## Crystals of four elements and their calculated effective hole mass, minimum direct gap and formation energy

Using VASP 6.6.1 with PBEsol, the effective hole mass, minimum direct gap and formation energy were calculated for 7 crystals of four elements, and the results are collected below.

| crystal | structure | hole mass (mₑ) | minimum direct gap (eV) | formation energy (eV/atom) |
|---|---|---|---|---|
| Zr2TiPb3O9 | Amm2 | 0.5 | 2.76 | -2.506 |
| Cd2SiH2O5 | Imm2 | 2.5 | 2.36 | -1.609 |
| In2Pb3O5F2 | I4/mmm | 0.8 | 2.12 | -1.553 |
| TiPbSeO2 | P4mm | 0.5 | 1.18 | -1.843 |
| TiZnSb2S6 | R3 | 0.6 | 0.81 | -0.616 |
| Mg2Sn2SeS3 | Pm | 0.3 | 0.59 | -0.872 |
| GaB3P2N2 | P3m1 | 0.4 | 0.53 | -0.349 |

In terms of minimum direct gap, Zr2TiPb3O9 (2.76 eV) and GaB3P2N2 (0.53 eV) mark the two ends of the range. A higher formation energy is, for the most part, accompanied by a smaller minimum direct gap. The tendency does not hold for Cd2SiH2O5 compared with TiPbSeO2. Although the formation energy of Cd2SiH2O5 is higher, -1.609 eV/atom as opposed to -1.843 eV/atom, its minimum direct gap of 2.36 eV is larger than the 1.18 eV of TiPbSeO2.